**Calculated density and volume per atom of crystals that contain oxygen**

For 6 crystals that contain oxygen, we report the density and volume per atom as obtained from calculations with PBE+rVV10, run in VASP 6.6.1. The mean atomic mass in the table is not a result of the calculations but follows directly from the chemical formula.

```
crystal  structure  density (g/cm³)  mean atomic mass (u)  volume per atom (Å³)
BiClO       P4/nmm              7.6                  86.8                  18.9
CdO      rock salt              7.9                  64.2                  13.4
BaTiO3        P4mm              5.9                  46.6                  13.2
HfO2        rutile              9.3                  70.2                  12.6
BPO4           I-4              2.7                  17.6                  10.7
MgO2          Pa-3              3.2                  18.8                   9.6
```

Across the table, crystals with a higher mean atomic mass tend to have a higher density as well, although the trend is not strict. One departure from this trend is BiClO: its mean atomic mass of 86.8 u is higher than that of CdO (64.2 u), yet its density, 7.6 g/cm³, is lower than the 7.9 g/cm³ of CdO. The atoms of BiClO occupy more room than those of CdO, at 18.9 Å³ against 13.4 Å³ per atom. This is the entire reason why BiClO is the less dense crystal even though its atoms are heavier, because density is the mean atomic mass divided by the volume per atom.